### Record of maximum zone-centre phonon frequency without LO shift and density for crystals of space group P4/mmm that contain oxygen

Calculated values of maximum zone-centre phonon frequency without LO shift and density for 12 crystals of space group P4/mmm that contain oxygen are given below. All runs used PBEsol in VASP 6.6.1.

```
crystal	max. phonon at Γ, no LO shift (cm⁻¹)	density (g/cm³)
LuMgNO	523	8.081
SrLiO2	536	4.030
La2GePbO6	680	7.640
Ba3HfTi2O9	704	6.938
RbLaSn2O6	711	6.830
Sr2NbGaO6	752	5.813
BaSr2Zr3O9	785	5.656
NaLaHf2O6	798	7.612
Sr2TiIrO6	798	7.078
BaSr2Hf3O9	803	7.878
K3TaNb2O9	818	5.483
KHf2InO6	859	7.547
```

The density ranged from 4.030 g/cm³ for SrLiO2 up to 8.081 g/cm³ for LuMgNO. No clear relation between the maximum zone-centre phonon frequency without LO shift and the density was seen in this table. The maximum zone-centre phonon frequency without LO shift of BaSr2Zr3O9 (785 cm⁻¹) was close to that of NaLaHf2O6 (798 cm⁻¹). Their density still differed clearly, at 5.656 g/cm³ against 7.612 g/cm³. Averaged over the 4 crystals that contain hafnium, the density was 7.494 g/cm³, against 6.326 g/cm³ for the rest.